**Table of calculated mean nearest-neighbour distance and surface energy: films with (010) faces that contain carbon**

We calculate the mean nearest-neighbour distance and surface energy of 14 films with (010) faces that contain carbon with PET-MAD-S 1.6, using UPET, and collect the values in the table below.

\begin{tabular}{lrrrr}
\hline
crystal & crystal structure & film & mean nearest-neighbour distance (Å) & surface energy (J/m²) \\
\hline
Ta3CN2(010) & Amm2 & 4.5 Å & 2.00 & 3.5 \\
Mo2C(010) & Pbcn & 12.1 Å & 2.08 & 3.1 \\
HfTiSiC(010) & Pmc2\_1 & 14.4 Å & 2.24 & 2.1 \\
Hf2TiC3(010) & Cmmm & 20.3 Å & 2.22 & 2.0 \\
TiNb2CN2(010) & Imm2 & 6.5 Å & 2.12 & 1.4 \\
Hf2V2CN3(010) & C2/m & 4.6 Å & 2.03 & 3.0 \\
Si3Ge5C2(010) & Cm & 5.5 Å & 2.07 & 1.0 \\
Ti2TaC3(010) & Immm & 8.8 Å & 2.13 & 1.9 \\
Si5C3(010) & Cm & 4.8 Å & 1.80 & 1.4 \\
Nb3CN2(010) & Amm2 & 13.7 Å & 2.07 & 3.0 \\
Si3GeSnC3(010) & Cm & 3.4 Å & 1.91 & 1.6 \\
ZrHfMo2C4(010) & C2/m & 7.9 Å & 2.10 & 3.1 \\
Nb2V2CN3(010) & Cm & 4.6 Å & 1.99 & 2.8 \\
Si2GeC(010) & Cm & 5.1 Å & 1.98 & 1.3 \\
\hline
\end{tabular}

The surface energy ranges from 1.0 J/m² for Si3Ge5C2(010) to 3.5 J/m² for Ta3CN2(010). The surface energy does not follow the mean nearest-neighbour distance in any clear way here. A close match in mean nearest-neighbour distance (2.08 Å for Mo2C(010), 2.07 Å for Si3Ge5C2(010)) comes with a clear difference in surface energy (3.1 J/m² for Mo2C(010), 1.0 J/m² for Si3Ge5C2(010)).